# Calculated lattice parameter a, maximum zone-centre phonon frequency without LO shift and band gap of crystals of space group P3m1 that contain chlorine

The 7 crystals of space group P3m1 that contain chlorine in the following table are characterised by their lattice parameter a, maximum zone-centre phonon frequency without LO shift and band gap, each value being the result of a calculation with PBEsol in the unnamed code.

```
crystal    a (Å)  max. phonon at Γ, no LO shift (cm⁻¹)  band gap (eV)
PbSbCl    4.5385                                 143.5          0.000
GeSbCl    4.0836                                 208.7          0.000
InAgAsCl  4.2648                                 234.3          0.267
Cu2ICl    3.9892                                 238.5          0.447
CuAgCl2   3.7953                                 267.4          0.320
Li2BrCl   4.0085                                 368.7          5.030
LiCuBrCl  3.8722                                 371.4          1.273
```

Among these crystals the lattice parameter a is largest for PbSbCl, at 4.5385 Å, and smallest for CuAgCl2, at 3.7953 Å. A tendency can be seen between the two properties, in that a higher maximum zone-centre phonon frequency without LO shift usually comes with a smaller lattice parameter a.

A departure from this tendency is seen for InAgAsCl and GeSbCl. Of the two, InAgAsCl has the higher maximum zone-centre phonon frequency without LO shift, 234.3 cm⁻¹ compared with 208.7 cm⁻¹, whereas its lattice parameter a, 4.2648 Å, is larger than the 4.0836 Å of GeSbCl. Averaged over the 3 crystals that contain copper, the lattice parameter a comes to 3.8856 Å, compared with 4.2238 Å for the remainder.